Project table of point defects in crystals that contain lanthanum with change in volume per atom and maximum gap near the Fermi level

For this entry we calculated the change in volume per atom and maximum gap near the Fermi level of 12 point defects in crystals that contain lanthanum, using PBEsol as implemented in Quantum ESPRESSO.

```
crystal,crystal structure,defect,change in volume (%),max. gap near the Fermi level (eV)
LaAlO3,I4/mcm,25% Ba,1.999,3.76
KLaO2,R-3m,14.3% Zr,-3.816,3.69
LaYO3,P3m1,3.7% N,0.153,3.18
La2TiZnO6,R-3,"Ba-doped, cell of 30 atoms",0.698,3.06
LaNbSi2O8,I-4m2,"Ge-doped, cell of 48 atoms",1.034,2.36
NaLaO2,R-3m,"Hg-doped, cell of 28 atoms",1.296,2.09
KLaTi2O6,Pmm2,"Ba-doped, cell of 40 atoms",1.069,2.02
LaVO4,I4_1/amd,12.5% N,1.550,1.77
La2PbS4,I-42d,"Au-doped, cell of 28 atoms",0.076,1.35
La2O3,P-3m1,11.1% Si,10.932,1.15
LaBN2,P-1,"C-doped, cell of 24 atoms",0.798,1.13
LaTeCl,Pnma,12.5% Br,-0.927,0.75
```

Plotting the change in volume per atom against the maximum gap near the Fermi level for this set gives no clear pattern. No crystal in the table has a maximum gap near the Fermi level above that of LaAlO3 with 25% Ba (3.76 eV) or below that of LaTeCl with 12.5% Br (0.75 eV).